Computed electron affinity, ionisation energy, net spin moment per atom and mean nearest-neighbour distance of selected films with (001) faces

This table gives the electron affinity, ionisation energy, net spin moment per atom and mean nearest-neighbour distance of 8 films with (001) faces, as obtained from r2SCAN calculations carried out in the unnamed plane-wave code.

```
crystal,crystal structure,film,electron affinity (eV),ionisation energy (eV),net moment per atom (μB),mean nearest-neighbour distance (Å)
SrCoGe2O6(001),C2/c,7.9 Å,3.177,5.0,0.300,1.83
Mg4VO5(001),I4/m,4.2 Å,1.648,1.9,0.300,2.08
LiCu2F5(001),Cmcm,9.7 Å,6.995,7.8,0.250,1.87
Nb2Cu3O8(001),P-1,5.8 Å,6.113,6.6,0.231,1.85
NbNiO4(001),P2/c,7.5 Å,6.848,7.3,0.167,1.86
CuWO4(001),P2/c,7.5 Å,7.160,8.0,0.167,1.81
Ba2CuP2O8(001),C2/m,6.6 Å,4.022,5.4,0.077,1.73
Zn2CuAs2O8(001),P-1,18.8 Å,6.055,7.6,0.077,1.75
```

Looking down the table, one sees that the net spin moment per atom mostly follows the mean nearest-neighbour distance: crystals with a larger mean nearest-neighbour distance usually have a larger net spin moment per atom. NbNiO4(001) is an exception to this trend: its mean nearest-neighbour distance is larger than that of SrCoGe2O6(001) (1.86 Å against 1.83 Å), yet its net spin moment per atom is smaller (0.167 μB against 0.300 μB). If the table is split into the 5 crystals that contain copper and the others, the mean net spin moment per atom is 0.160 μB for the first group and 0.256 μB for the second.